### Computed values of mean nearest-neighbour distance and formation energy for crystals that contain tantalum

For this report I calculated the mean nearest-neighbour distance and formation energy of 7 crystals that contain tantalum with PET-OMAD-S, using UPET, and the results are collected in the table. The mean atomic mass follows from the formula of each crystal and was not obtained from the calculations.

| crystal | structure | mean nearest-neighbour distance (Å) | mean atomic mass (u) | formation energy (eV/atom) |
|---|---|---|---|---|
| Ta4W5 | P-3m1 | 2.721 | 182.6 | −0.0937 |
| TiTa3 | Fm-3m | 2.822 | 147.7 | 0.0257 |
| TaWMo2As4 | Pmm2 | 2.548 | 107.0 | −0.2616 |
| HfTa2C3 | P2_1/m | 2.229 | 96.1 | −0.8434 |
| TaNbCu6Se8 | P-42m | 2.430 | 80.4 | −0.4850 |
| TaAl3 | I4/mmm | 2.708 | 65.5 | −0.3130 |
| TaVSi4 | Amm2 | 2.496 | 57.4 | −0.4085 |

As far as I can see, the formation energy tends to be higher where the mean nearest-neighbour distance is larger, with some exceptions. I noticed at least one case that does not fit. With 2.708 Å, the mean nearest-neighbour distance of TaAl3 is larger than the 2.548 Å of TaWMo2As4, but the formation energy of TaAl3 is lower, at −0.3130 eV/atom against −0.2616 eV/atom. Of all the crystals in the table, TiTa3 has the highest formation energy (0.0257 eV/atom) and HfTa2C3 the lowest (−0.8434 eV/atom).